Here we give the volume per atom and density of 8 crystals of space group C2/m. The values come from PET-OMat-S calculations in UPET. The mean atomic mass is not a calculated result. It follows from the formula.

| crystal | volume per atom (Å³) | density (g/cm³) | mean atomic mass (u) |
|---|---|---|---|
| La5Si5I3 | 29.47 | 5.27 | 93.51 |
| BaEuNi4P4 | 17.25 | 6.24 | 64.80 |
| W7Mo | 16.12 | 17.80 | 172.85 |
| Al7Cu | 15.73 | 3.33 | 31.55 |
| HfMoO5 | 14.59 | 5.76 | 50.63 |
| Lu2Si2O7 | 12.69 | 6.16 | 47.10 |
| Li2Pd2PtSN8 | 10.94 | 6.13 | 40.42 |
| Mg3MnO4 | 10.11 | 3.94 | 23.98 |

- Crystals with a higher mean atomic mass mostly have a higher density as well. There are exceptions.
- Among the departures from this tendency is La5Si5I3. Its mean atomic mass of 93.51 u exceeds the 47.10 u of Lu2Si2O7, whereas its density (5.27 g/cm³) is lower than the 6.16 g/cm³ found for Lu2Si2O7.
- Why is La5Si5I3 less dense than Lu2Si2O7 when its atoms are heavier? Each atom takes up more room, 29.47 Å³ against 12.69 Å³. Density is mean atomic mass over volume per atom. The larger volume wins.
- The density is highest for W7Mo (17.80 g/cm³) and lowest for Al7Cu (3.33 g/cm³).